### Calculation of minimum direct gaps for crystals of space group P4/mmm that contain oxygen

Calculations were carried out with VASP at the LAK level for 15 crystals of space group P4/mmm that contain oxygen. The minimum direct gaps obtained are listed below. All structures had been relaxed previously, using PBEsol. The column for the mean atomic mass is given by the formula and does not depend on the calculations. It should be kept in mind that the synthesis of all these crystals is not demonstrated by such calculations, and some are known only on paper.

```
crystal     mean atomic mass (u)  minimum direct gap (eV)
W3MoO12                       52                     0.70
Ba2TiPbO6                     63                     0.83
Sr2SnPbO6                     60                     1.61
HfTi2Pb3O9                    69                     2.17
SrZrAl2O6                     33                     2.83
NaLaTi2O6                     35                     2.89
Sr2CaTi3O9                    34                     2.96
Sr2TiSnO6                     44                     3.01
BaHfAl2O6                     47                     3.12
HfSnPb2O6                     81                     3.22
NaLaSn2O6                     50                     3.45
NaLaZr2O6                     44                     4.05
BaSrZr2O6                     50                     4.27
Sr2ZrHfO6                     54                     4.55
NaLaHf2O6                     61                     4.61
```

Within this table, the minimum direct gap shows no recognisable trend with the mean atomic mass. The minimum direct gap ranges from 0.70 eV for W3MoO12 to 4.61 eV for NaLaHf2O6. For the 4 entries that contain lead, the minimum direct gap averages 1.96 eV. The remaining entries average 3.31 eV.